**Computed values of surface energy, work function and density of states near the Fermi level for films with (001) faces**

The surface energy, work function and density of states near the Fermi level of 12 films with (001) faces were calculated with r2SCAN by means of GPAW 26.7.0. The values are reported in the table below.

```
crystal         crystal structure    film  surface energy (J/m²)  work function (eV)  DOS within 0.2 eV of the Fermi level (states/eV per atom)
LiCoAs(001)                P4/nmm  18.2 Å                   0.43               2.920                                                       0.68
In(001)                     I-43d   3.9 Å                   0.48               4.423                                                       0.93
In2Ni3Bi2(001)               C2/m   5.1 Å                   0.71               4.204                                                       0.52
CaAg(001)                    Cmcm  18.3 Å                   0.73               3.057                                                       0.55
Cd(001)                    I4/mmm  13.1 Å                   0.94               3.835                                                       0.43
MnAl12(001)                  Im-3  11.1 Å                   1.26               4.011                                                       0.36
Zn2C(001)                P4_2/mnm   6.6 Å                   1.36               5.058                                                       0.19
TiNbSi4(001)                 C2/m  21.5 Å                   1.57               4.425                                                       0.40
Pd(001)                       fcc  17.6 Å                   1.72               5.093                                                       2.01
Ti(001)                       fcc   8.2 Å                   1.74               3.996                                                       1.39
ZrTiSi4(001)                 P2/c   8.5 Å                   2.03               3.971                                                       0.50
Mo(001)                       bcc  11.0 Å                   3.51               3.823                                                       0.91
```

Of all entries, the work function of Pd(001) is the largest, with 5.093 eV. The work function of LiCoAs(001) is the smallest, with 2.920 eV. The values of the work function are scattered without apparent order when they are set against the surface energy. The comparison of Pd(001) with Ti(001) is instructive. With a surface energy of 1.72 J/m² and 1.74 J/m², respectively, the two are almost alike in this respect, but their work functions of 5.093 eV and 3.996 eV are clearly distinct.